**Point defects in crystals that contain rhenium: outward shift of the neighbours, density of states near the Fermi level and maximum shift of a host atom**

For 14 point defects in crystals that contain rhenium I calculated the outward shift of the neighbours, density of states near the Fermi level and maximum shift of a host atom with r2SCAN, using VASP, and collected the results below.

| crystal | crystal structure | defect | mean outward shift of neighbours (Å) | DOS within 0.4 eV of the Fermi level (states/eV per atom) | max. shift of a host atom (Å) |
|---|---|---|---|---|---|
| ReWO6 | Cmmm | O vacancy (site 6 of 6), cell of 23 atoms | 0.15 | 0.26 | 0.34 |
| ReO3 | ReO3 type | Re vacancy, cell of 31 atoms | 0.11 | 0.36 | 0.11 |
| Re3MoO12 | P4/mmm | O vacancy (site 5 of 5), cell of 31 atoms | 0.10 | 0.25 | 0.10 |
| Hf9Re4O3 | P6_3/mmc | Hf-on-Re antisite (next to 6 Hf and 6 Re), cell of 32 atoms | 0.03 | 0.54 | 0.04 |
| ReB2 | P6_3/mmc | B-on-Re antisite, cell of 54 atoms | 0.02 | 0.20 | 0.09 |
| IrRe3 | I4/mmm | Ir-on-Re antisite (site 1 of 2), cell of 32 atoms | 0.00 | 0.74 | 0.02 |
| ReMo3 | P4/mmm | Mo vacancy (next to 4 Mo and 4 Re), cell of 31 atoms | 0.00 | 0.72 | 0.05 |
| Re2C | P6_3/mmc | C vacancy, cell of 23 atoms | -0.01 | 0.35 | 0.03 |
| TiTaRe2 | Heusler | Ti-on-Ta antisite, cell of 32 atoms | -0.01 | 0.55 | 0.02 |
| ReW2O9 | Cmmm | Re-on-W antisite, cell of 24 atoms | -0.02 | 0.25 | 0.03 |
| RuReB4 | P-6m2 | B vacancy (site 2 of 2), cell of 23 atoms | -0.03 | 0.26 | 0.04 |
| TaReTe2S2 | Imm2 | S vacancy (next to 2 Re and 1 Ta), cell of 23 atoms | -0.05 | 0.50 | 0.15 |
| AlRe2B2 | Cmmm | B vacancy, cell of 24 atoms | -0.11 | 0.26 | 0.11 |
| ReMoTe2S2 | Imm2 | S-on-Re antisite, cell of 24 atoms | -0.13 | 0.36 | 0.29 |

I don't see any clear relation between outward shift of the neighbours and density of states near the Fermi level in this table. The O vacancy in ReWO6 has the largest outward shift of the neighbours in the table at 0.15 Å, and the S-on-Re antisite in ReMoTe2S2 the smallest at -0.13 Å. Averaged over the 5 crystals that contain oxygen, the outward shift of the neighbours is 0.07 Å. For the rest it is -0.04 Å.